Here we compare formation energy and net spin moment per atom for 13 crystals of space group Cmcm. The values come from calculations with PBE+U, run in VASP 6.6.1. The calculations do not give the mean atomic mass. It follows directly from the formula.

| crystal | formation energy (eV/atom) | net moment per atom (μB) | mean atomic mass (u) |
|---|---|---|---|
| Ti2MnO5 | -3.15 | 0.00 | 28.83 |
| KVCdF7 | -2.90 | 0.10 | 33.54 |
| Mg2VBiO6 | -2.54 | 0.00 | 40.45 |
| AlIn2Fe3O9 | -2.03 | 0.00 | 37.88 |
| RbLi2CrO3 | -1.86 | 0.43 | 28.48 |
| BaGdCuSe3 | -1.82 | 1.17 | 99.17 |
| GaCoO3 | -1.67 | 0.00 | 35.33 |
| Rb3MnPdO4 | -1.57 | 0.00 | 53.53 |
| K3FeCuO4 | -1.49 | 0.44 | 33.41 |
| MnNiCuO4 | -1.18 | 0.57 | 34.45 |
| Tl2CoO4 | -1.07 | 0.43 | 75.96 |
| Gd2Fe2CoSi9 | -0.35 | 1.04 | 52.71 |
| Eu3ReB7 | -0.10 | 1.87 | 65.25 |

A mean net spin moment per atom of 0.21 μB holds for the 9 crystals that contain oxygen. The remaining crystals average 1.04 μB. Net spin moment per atom and formation energy tend to move together. Where the net spin moment per atom is larger, the formation energy is mostly higher. BaGdCuSe3 goes against this. Its net spin moment per atom is larger than that of Tl2CoO4, 1.17 μB against 0.43 μB. Yet its formation energy is lower: -1.82 eV/atom against -1.07 eV/atom.

Keep in mind one limit. These calculations cannot tell whether every crystal here can be made. Some of them exist only on paper.